Calculations with PBEsol in VASP yielded the density and mean nearest-neighbour distance of 8 crystals of space group Cmmm that contain oxygen, which are listed below.

\begin{tabular}{lrr}
\hline
crystal & density (g/cm³) & mean nearest-neighbour distance (Å) \\
\hline
Mg7ZnO8 & 4.022 & 2.0962 \\
GaCuO2 & 5.553 & 1.9111 \\
VInO4 & 5.653 & 1.9051 \\
CoCuO4 & 5.699 & 1.8310 \\
MgZn3O4 & 6.113 & 2.1197 \\
Zr3PbO8 & 6.432 & 2.1026 \\
MgCd3O4 & 7.233 & 2.2475 \\
MgHg3O4 & 10.760 & 2.2202 \\
\hline
\end{tabular}

In general, a larger mean nearest-neighbour distance is accompanied by a higher density. Not all crystals follow this pattern. The mean nearest-neighbour distance is larger for Mg7ZnO8 (2.0962 Å) than for CoCuO4 (1.8310 Å), whereas the density of Mg7ZnO8 (4.022 g/cm³) is lower than that of CoCuO4 (5.699 g/cm³).

The highest density in the table is that of MgHg3O4, at 10.760 g/cm³, whereas Mg7ZnO8, at 4.022 g/cm³, has the lowest. In the series MgZn3O4 6.113 g/cm³, MgCd3O4 7.233 g/cm³, MgHg3O4 10.760 g/cm³, the density increases consistently as one element moves down its group.